For this table we took 14 crystals of space group Imm2 that contain sulfur and ran PBEsol calculations in Quantum ESPRESSO to get their band gaps. The mean atomic mass was simply worked out from each formula and was not part of the calculated results.

| crystal | mean atomic mass (u) | band gap (eV) |
|---|---|---|
| Si2GeSnS8 | 42 | 0.0 |
| Ga2SeS2 | 57 | 0.6 |
| Al2W2S5O3 | 52 | 0.0 |
| Hg5Te2Se2S | 145 | 0.0 |
| ZnCd2S3 | 64 | 1.2 |
| NbSbCS | 65 | 0.0 |
| Zn2HgS3 | 71 | 0.9 |
| BeCd2SeS2 | 63 | 1.5 |
| Cu2SiSeS2 | 50 | 0.3 |
| Ti2SO | 36 | 0.0 |
| Zn2CdS3 | 57 | 1.6 |
| ZnCd4Se2S3 | 77 | 0.7 |
| Cd5Te2Se2S | 101 | 0.4 |
| Zn5Te2Se2S | 77 | 1.0 |

We looked for a link between band gap and mean atomic mass and, for these crystals, did not find a clear one.